The table below lists the band gaps of 15 crystals that contain gallium, calculated with LAK in VASP. Structural relaxation was carried out separately, with PBE, before the present calculations. The mean atomic mass is derived from the formula alone and does not come from the calculations.

| crystal | structure | mean atomic mass (u) | band gap (eV) |
|---|---|---|---|
| BaGaNi2Si | I4mm | 71 | 0.000 |
| GaTlBi2 | P4/mmm | 173 | 0.000 |
| Ga4BiN3 | P-4m2 | 66 | 0.000 |
| TaNbGa2N4 | P3m1 | 59 | 0.000 |
| GaPd3 | Cu3Au type | 97 | 0.000 |
| Ga2InBAs4 | P3m1 | 71 | 0.000 |
| Ga2InBP4 | P3m1 | 49 | 0.302 |
| Ga4In4Sb3As3P2 | C2 | 87 | 0.333 |
| GaInN2 | P3m1 | 53 | 0.765 |
| Ga2InN3 | I4/mmm | 49 | 1.029 |
| Ga2InBN4 | P3m1 | 40 | 1.315 |
| Ga3InN4 | P-6m2 | 48 | 1.421 |
| Al2Ga2AsP3 | Amm2 | 45 | 2.119 |
| ScGaSnO5 | P2/m | 39 | 2.889 |
| LuAl2GaO6 | R3 | 39 | 4.793 |

Crystals with a larger band gap tend to have a lower mean atomic mass. The tendency does not hold for Ga4In4Sb3As3P2 and TaNbGa2N4. Although the band gap of Ga4In4Sb3As3P2 is larger (0.333 eV, compared with 0.000 eV), its mean atomic mass of 87 u is higher than the 59 u of TaNbGa2N4. The band gap decreases monotonically in the series Ga2InBN4 1.315 eV, Ga2InBP4 0.302 eV, Ga2InBAs4 0.000 eV, in which one element descends through its group.